# Calculated density and volume per atom of crystals that contain ruthenium

Calculations with Quantum ESPRESSO 7.5 at the revPBE level furnish the density and volume per atom of the 8 crystals that contain ruthenium collected in the following table. Unlike the other columns, the mean atomic mass is fixed by the formula alone and was not calculated.

```
crystal            density (g/cm³)  volume per atom (Å³)  mean atomic mass (u)
RuS2 (Pa-3)                   6.02                  15.2                 55.06
RuSi (CsCl type)              8.41                  12.7                 64.58
GaRu (CsCl type)             10.08                  14.1                 85.40
RuSe2 (Pa-3)                  7.88                  18.2                 86.34
ZrPtRuSi2 (I-4m2)             9.26                  15.9                 88.71
NbRu (CsCl type)              9.95                  16.2                 96.99
RuTe2 (Pa-3)                  8.57                  23.0                118.76
TaRu (CsCl type)             14.48                  16.2                141.01
```

A higher mean atomic mass tends to accompany a larger volume per atom in this table. Compare NbRu with RuSe2. With 96.99 u against 86.34 u, NbRu has a higher mean atomic mass, yet its volume per atom of 16.2 Å³ is smaller than the 18.2 Å³ of RuSe2. A steady rise in volume per atom is seen in the series RuS2 15.2 Å³, RuSe2 18.2 Å³, RuTe2 23.0 Å³, where only one element changes, moving down its group. At 23.0 Å³, the volume per atom of RuTe2 is the largest in the table, whereas that of RuSi, at 12.7 Å³, is the smallest. Volumes obtained with revPBE tend to exceed measured ones by a small margin, so the densities come out a little low.